Calculated distance to the site's neighbours and change in volume per atom of point defects in crystals that contain scandium

Calculations with PBEsol in VASP 6.6.1 provided the distance to the site's neighbours and change in volume per atom of 12 point defects in crystals that contain scandium, which are summarized in the table below.

| crystal | crystal structure | defect | mean distance to neighbours (Å) | change in volume (%) |
|---|---|---|---|---|
| ScInN2 | R-3m | O-doped, +1.2% biaxial strain in the (0001) plane, cell of 28 atoms | 2.357 | 0.54 |
| YSc4N5 | C2/m | Ti-doped, cell of 30 atoms | 2.171 | −1.52 |
| ScAlBi2O6 | R3 | Sn-doped, cell of 30 atoms | 2.294 | −0.77 |
| Y2Sc3N5 | C2/m | 25% Zr | 2.251 | −2.39 |
| Sc3InN4 | Cmmm | 25% C | 2.295 | 2.75 |
| Sc3AlN4 | R-3m | 25% S | 2.548 | 12.59 |
| YSc5N6 | Pmmm | Ti-doped, cell of 24 atoms | 2.159 | −1.86 |
| ScN | rock salt | 6.25% Hf | 2.205 | −0.06 |
| YSc2InN4 | R-3m | 25% C | 2.349 | 2.77 |
| Sc5Al2N7 | C2/m | 7.14% C | 2.197 | 0.78 |
| ScIr2 | cubic Laves | Y-doped, cell of 24 atoms | 3.113 | 0.92 |
| YSc2N3 | Pmmm | Se-doped, cell of 24 atoms | 2.562 | 5.43 |

The change in volume per atom and the distance to the site's neighbours tend to rise together: a larger change in volume per atom usually comes with a larger distance to the site's neighbours. An exception is found in Sc5Al2N7 with 7.14% C and Sn-doped ScAlBi2O6. The change in volume per atom is 0.78 % for Sc5Al2N7 with 7.14% C and −0.77 % for Sn-doped ScAlBi2O6, so Sc5Al2N7 with 7.14% C has the larger change in volume per atom, while its distance to the site's neighbours, 2.197 Å, is smaller than that of Sn-doped ScAlBi2O6, 2.294 Å. Among these crystals, Sc3AlN4 with 25% S has the largest change in volume per atom (12.59 %), while Y2Sc3N5 with 25% Zr has the smallest (−2.39 %).